Calculated maximum zone-centre phonon frequency without LO shift, minimum optical phonon frequency and mean nearest-neighbour distance of crystals of three elements

The table below lists the maximum zone-centre phonon frequency without LO shift, minimum optical phonon frequency and mean nearest-neighbour distance of 14 crystals of three elements, all calculated with PBEsol in the unnamed plane-wave code.

```
crystal   structure  max. phonon at Γ, no LO shift (cm⁻¹)  min. optical phonon at Γ (cm⁻¹)  mean nearest-neighbour distance (Å)
La2Ti2O7     Cmc2_1                                799.28                             49.6                                1.970
ThHf2O6        C2/m                                719.03                             98.1                                2.053
LiTaF3     P6_3/mmc                                560.90                           −123.9                                1.874
Sc3GaO        Pm-3m                                531.86                            148.5                                2.329
Sc3AlO        Pm-3m                                505.92                            231.7                                2.348
CuPS           Pnma                                470.95                             58.3                                2.150
ScTlS2     P6_3/mmc                                359.99                             35.1                                2.714
LiAlGe       P4/nmm                                349.40                             76.3                                2.613
Ba4CdO5        I4/m                                337.17                           −152.6                                2.530
Mo2SbAs       P-6m2                                283.19                            156.1                                2.582
NiPd2Sn      P4/mmm                                223.61                            114.9                                2.747
SnPb2S3        Immm                                208.66                            −55.1                                2.900
Ta2CdMo     Heusler                                194.08                            114.0                                2.824
Ga2SbP         R-3m                                191.14                             73.1                                2.623
```

The mean nearest-neighbour distance and the maximum zone-centre phonon frequency without LO shift tend to move in opposite directions: crystals with a larger mean nearest-neighbour distance usually have a lower maximum zone-centre phonon frequency without LO shift. One exception: ScTlS2 has a larger mean nearest-neighbour distance than Mo2SbAs (2.714 Å against 2.582 Å), while its maximum zone-centre phonon frequency without LO shift is higher (359.99 cm⁻¹ against 283.19 cm⁻¹). Of all the crystals in the table, SnPb2S3 has the largest mean nearest-neighbour distance, 2.900 Å, and LiTaF3 the smallest, 1.874 Å. Newcomers sometimes take the negative values in a phonon table at face value. They are imaginary frequencies, and they tell us that the structure cannot be stable in this form.